**Defect formation energy, outward shift of the neighbours and density of states near the Fermi level computed for point defects in crystals that contain lithium**

The table lists the defect formation energy, outward shift of the neighbours and density of states near the Fermi level of 7 point defects in crystals that contain lithium, calculated with PBEsol in SIESTA 5.4.2.

| crystal | crystal structure | defect | defect formation energy (eV) | mean outward shift of neighbours (Å) | DOS within 0.4 eV of the Fermi level (states/eV per atom) |
|---|---|---|---|---|---|
| Li3Sb | Cu3Au type | Li-on-Sb antisite, cell of 32 atoms | −1.1 | 0.28 | 0.31 |
| LiZn2Au | Heusler | Au-on-Zn antisite, cell of 32 atoms | 0.1 | 0.05 | 0.25 |
| LiInO | P4/mmm | In-on-Li antisite, −1.5% biaxial strain in the (001) plane, cell of 24 atoms | 1.5 | 0.05 | 0.15 |
| Li2AuGe | F-43m | Au-on-Li antisite (next to 4 Ge and 4 Li), cell of 32 atoms | 0.9 | 0.00 | 0.23 |
| Li5Tl2 | R-3m | Li vacancy (site 1 of 3), cell of 27 atoms | 0.9 | −0.03 | 0.36 |
| Li3Ag | Fm-3m | Ag vacancy, cell of 31 atoms | 0.4 | −0.06 | 0.36 |
| Li | bcc | Li vacancy, cell of 53 atoms | 0.6 | −0.20 | 0.48 |

The Li-on-Sb antisite in Li3Sb has the largest outward shift of the neighbours in the table, 0.28 Å, and the Li vacancy in Li has the smallest outward shift of the neighbours, −0.20 Å. Crystals with a higher density of states near the Fermi level mostly have a smaller outward shift of the neighbours. The Li-on-Sb antisite in Li3Sb and the Au-on-Li antisite in Li2AuGe run counter to this tendency. The density of states near the Fermi level of the Li-on-Sb antisite in Li3Sb (0.31 states/eV per atom) exceeds that of the Au-on-Li antisite in Li2AuGe (0.23 states/eV per atom), whereas the outward shift of the neighbours of the Li-on-Sb antisite in Li3Sb (0.28 Å) is larger than that of the Au-on-Li antisite in Li2AuGe (0.00 Å). Defect energies are given for neutral defects, with atoms exchanged with the pure elements.